### Results for films that contain oxygen: electron affinity and ionisation energy

Using VASP with PBE+D3, we obtained the electron affinity and ionisation energy of 11 films that contain oxygen, listed in the table below. Before these calculations, all structures were relaxed with a different method, PBE.

```
crystal	crystal structure	film	electron affinity (eV)	ionisation energy (eV)
GeSnO4(001)	P2_1/c	10.3 Å	6.13	7.20
Ga2O3(11-20)	R-3	5.1 Å	5.08	7.18
SiGeN2O(010)	Cm	6.0 Å	4.76	6.54
Mg2SnO4(100)	Pbam	13.0 Å	4.83	6.48
Cd2SnO4(010)	Pbam	10.1 Å	5.23	5.89
ZnO(10-10)	wurtzite	11.4 Å	4.91	5.81
MgSiO3(10-11)	R-3	8.0 Å	2.38	5.48
Mg2ZnCdO4(010)	Amm2	8.0 Å	4.78	4.82
LaAgO2(11-20)	R-3m	7.7 Å	1.84	4.32
KNa2AuO2(001)	Pnnm	7.9 Å	1.81	2.98
Mg2CdO3(10-10)	P-3m1	5.4 Å	2.73	2.77
```

- Of all entries, GeSnO4(001) has the largest electron affinity, 6.13 eV, and KNa2AuO2(001) the smallest, 1.81 eV.
- Crystals with a higher ionisation energy mostly have a larger electron affinity as well.
- Compare SiGeN2O(010) and ZnO(10-10): the ionisation energy is 6.54 eV for SiGeN2O(010) and 5.81 eV for ZnO(10-10), while the electron affinity is 4.76 eV and 4.91 eV. Against the tendency, the electron affinity of SiGeN2O(010) is smaller.
- Averaged over the 3 crystals that contain tin, the electron affinity is 5.40 eV. The remaining crystals average 3.54 eV.